Exercise: surface energy, mean nearest-neighbour distance and minimum direct gap of films with (010) faces

The surface energy, mean nearest-neighbour distance and minimum direct gap of 11 films with (010) faces are given below. These values come from calculations with PBEsol in VASP.

\begin{tabular}{lrrrrr}
\hline
crystal & crystal structure & film & surface energy (J/m²) & mean nearest-neighbour distance (Å) & minimum direct gap (eV) \\
\hline
SiGeN2O(010) & Cm & 8.9 Å & 1.9 & 1.6912 & 2.05 \\
TaAlO4(010) & Pbcn & 11.3 Å & 1.3 & 1.8384 & 3.37 \\
ZrS2(010) & P2\_1/c & 9.5 Å & 1.1 & 2.4526 & 1.04 \\
Al2GaInP4(010) & Cm & 5.9 Å & 0.9 & 2.3616 & 0.50 \\
YTaO4(010) & P2/c & 16.3 Å & 0.7 & 1.9655 & 4.20 \\
Ga2AsP(010) & Cm & 17.6 Å & 0.7 & 2.3635 & 1.31 \\
GaIn2SbAs2(010) & Imm2 & 19.3 Å & 0.6 & 2.5505 & 0.33 \\
Na2Zn2S3(010) & P2\_1/c & 10.6 Å & 0.4 & 2.4011 & 2.33 \\
MgZnCd2S4(010) & Cm & 8.0 Å & 0.4 & 2.3641 & 2.34 \\
Cd4TeSeS2(010) & Cm & 4.3 Å & 0.3 & 2.5041 & 2.28 \\
InI(010) & Cmcm & 12.5 Å & 0.1 & 3.1906 & 1.45 \\
\hline
\end{tabular}

A tendency appears when we sort by the surface energy. As the surface energy becomes higher, the mean nearest-neighbour distance mostly becomes smaller. ZrS2(010) and YTaO4(010) run against this tendency. Although ZrS2(010) has the higher surface energy (1.1 J/m², compared with 0.7 J/m² for YTaO4(010)), its mean nearest-neighbour distance of 2.4526 Å is larger than the 1.9655 Å of YTaO4(010).